Computed values of outward shift of the neighbours, maximum shift of a host atom and defect formation energy for point defects in crystals that contain iron

The table below lists the outward shift of the neighbours, maximum shift of a host atom and defect formation energy of 11 point defects in crystals that contain iron, calculated with PBE in the unnamed code.

```
crystal     crystal structure                                                                                             defect  mean outward shift of neighbours (Å)  max. shift of a host atom (Å)  defect formation energy (eV)
MnIn2FeO6               P-6m2                                                         O vacancy (next to 3 Fe), cell of 29 atoms                                  0.20                           0.20                          2.80
Fe2Ni3                   R-3m                                                                       Fe vacancy, cell of 34 atoms                                 −0.03                           0.05                          1.68
ScTaFe3Pt3              P-4m2  Fe vacancy (next to 4 Fe, 4 Pt and 4 Ta), −1% biaxial strain in the (001) plane, cell of 31 atoms                                  0.00                           0.03                          1.62
FeCoB2                 Pmn2_1                                                   Co-on-B antisite (site 2 of 2), cell of 32 atoms                                  0.08                           0.16                          3.25
Fe4Co                    I4/m                                                                       Co vacancy, cell of 24 atoms                                 −0.08                           0.08                          2.21
HfFe2             cubic Laves                                                                Hf-on-Fe antisite, cell of 24 atoms                                  0.07                           0.08                          0.85
Fe2WB3                   Amm2                                                          B vacancy (site 2 of 4), cell of 35 atoms                                 −0.03                           0.06                          0.81
FeCoNi                   P3m1                                                                       Fe vacancy, cell of 26 atoms                                 −0.03                           0.06                          1.51
AlFe3                   Fm-3m                                               Fe vacancy (next to 4 Al and 4 Fe), cell of 31 atoms                                 −0.09                           0.19                          0.91
LaFe4P12                 Im-3                                                                 P-on-Fe antisite, cell of 34 atoms                                  0.17                           0.17                          2.60
BiFeO3                    R3c                                                                       Bi vacancy, cell of 29 atoms                                  0.25                           0.38                          3.38
```

There is a general tendency for the defect formation energy to be higher in crystals whose outward shift of the neighbours is larger. The Hf-on-Fe antisite in HfFe2 and the Co vacancy in Fe4Co run against this tendency. The Hf-on-Fe antisite in HfFe2 has the larger outward shift of the neighbours of the two (0.07 Å against −0.08 Å), yet its defect formation energy is lower (0.85 eV against 2.21 eV). The defect formation energy ranges from 0.81 eV for the B vacancy in Fe2WB3 to 3.38 eV for the Bi vacancy in BiFeO3. Only neutral defects are considered, and the pure elements serve as the reservoir for the atoms exchanged.